## Computed minimum direct gap and density for crystals that contain nitrogen

Listed below are the minimum direct gap and density of 11 crystals that contain nitrogen, as calculated in the unnamed plane-wave code with HSE06.

| crystal | structure | minimum direct gap (eV) | density (g/cm³) |
|---|---|---|---|
| YSc3InN5 | Imm2 | 1.77 | 5.56 |
| Sc2Ga2InN5 | C2/m | 3.31 | 6.37 |
| Sc2InN3 | C2/c | 2.61 | 5.83 |
| Al4CN2O | I-42m | 3.58 | 3.16 |
| CaHfN2 | I4_1/amd | 1.08 | 7.95 |
| MgCdPb2N4 | I-4 | 0.26 | 7.96 |
| Ga3In2N5 | R3m | 1.29 | 6.51 |
| Ga3PN2 | Cmc2_1 | 2.90 | 5.36 |
| Si3N4 | P6_3/m | 6.02 | 3.21 |
| CdCN2 | R-3m | 3.68 | 4.75 |
| Ba3ZnN2O | P4/mmm | 1.31 | 5.61 |

On the whole, the minimum direct gap is smaller where the density is higher. Sc2Ga2InN5 departs from this tendency: its density is higher than that of YSc3InN5 (6.37 g/cm³ against 5.56 g/cm³), yet its minimum direct gap is larger (3.31 eV against 1.77 eV).

With values of 3.16 g/cm³ and 3.21 g/cm³, Al4CN2O and Si3N4 are nearly alike in density, whereas their minimum direct gap of 3.58 eV and 6.02 eV sets them clearly apart. Among these crystals, the density is highest for MgCdPb2N4 (7.96 g/cm³) and lowest for Al4CN2O (3.16 g/cm³). It should be borne in mind that these calculations cannot show whether every crystal considered here can be made. Some are known only as hypothetical structures.